**Values of density and minimum optical phonon frequency for crystals of two elements**

Here we look at 9 crystals of two elements. For each one the table gives density and minimum optical phonon frequency, calculated with PBEsol using GPAW 26.7.0.

| crystal | structure | density (g/cm³) | min. optical phonon at Γ (cm⁻¹) |
|---|---|---|---|
| SnPb | Pmma | 7.2 | 14 |
| SiGe5 | P-3m1 | 4.8 | 40 |
| YNb | WC type | 6.7 | 54 |
| TiGa12 | Im-3 | 6.6 | 67 |
| TaW3 | Pm-3n | 18.5 | 95 |
| Al3Rh | P4/mmm | 5.1 | 103 |
| TiGa3 | I4/mmm | 7.0 | 119 |
| LiH | P6_3/mmc | 0.7 | 342 |
| MoN | WC type | 9.2 | 506 |

For the density, the two ends of the range are TaW3 and LiH. TaW3 sits at the top with 18.5 g/cm³, and LiH sits at the bottom with 0.7 g/cm³. The density and the minimum optical phonon frequency show no clear relation in this table.